Films that contain silicon and their ionisation energy, surface energy relative to the bulk and H2, electron affinity and minimum direct gap

Table entries give the ionisation energy, surface energy relative to the bulk and H2, electron affinity and minimum direct gap for 9 films that contain silicon. These values come from PBEsol calculations carried out in Quantum ESPRESSO.

| crystal | crystal structure | film | ionisation energy (eV) | surface energy against bulk and H2 (J/m²) | electron affinity (eV) | minimum direct gap (eV) |
|---|---|---|---|---|---|---|
| SiSn3(11-20) | P3m1 | 4.4 Å, H-capped | 5.34 | 0.322 | 3.10 | 2.550 |
| Si3GeSn2(100) | I-4m2 | 4.1 Å, H-capped | 4.85 | 0.265 | 3.50 | 1.357 |
| Si2Ge3Sn(010) | Imm2 | 6.1 Å, H-capped | 4.24 | 0.227 | 3.34 | 1.022 |
| Si3Ge2Sn(100) | Imm2 | 6.0 Å, H-capped | 4.51 | 0.227 | 3.50 | 1.013 |
| Si4GeSn(010) | Imm2 | 6.0 Å, H-capped | 4.55 | 0.220 | 3.55 | 0.993 |
| Si3Ge(010) | Imm2 | 6.4 Å, H-capped | 4.62 | 0.194 | 3.62 | 1.008 |
| Si5Ge(11-20) | P3m1 | 5.8 Å, H-capped | 4.79 | 0.164 | 3.39 | 1.398 |
| Si3Sn(11-20) | P3m1 | 8.0 Å, H-capped | 4.76 | 0.132 | 3.25 | 1.868 |
| SiC(110) | zinc blende | 13.9 Å, H-capped | 5.07 | −0.059 | 3.52 | 1.635 |

Crystals with a larger minimum direct gap tend to have a smaller electron affinity. The tendency does not hold for SiC(110) and Si2Ge3Sn(010). Of the two, SiC(110) has the larger minimum direct gap, at 1.635 eV compared with 1.022 eV. Its electron affinity, however, is larger: 3.52 eV compared with 3.34 eV. The electron affinity ranges from 3.10 eV for SiSn3(11-20) to 3.62 eV for Si3Ge(010). A mean electron affinity of 3.48 eV is found for the 6 crystals that contain germanium. The rest of the table gives a mean of 3.29 eV.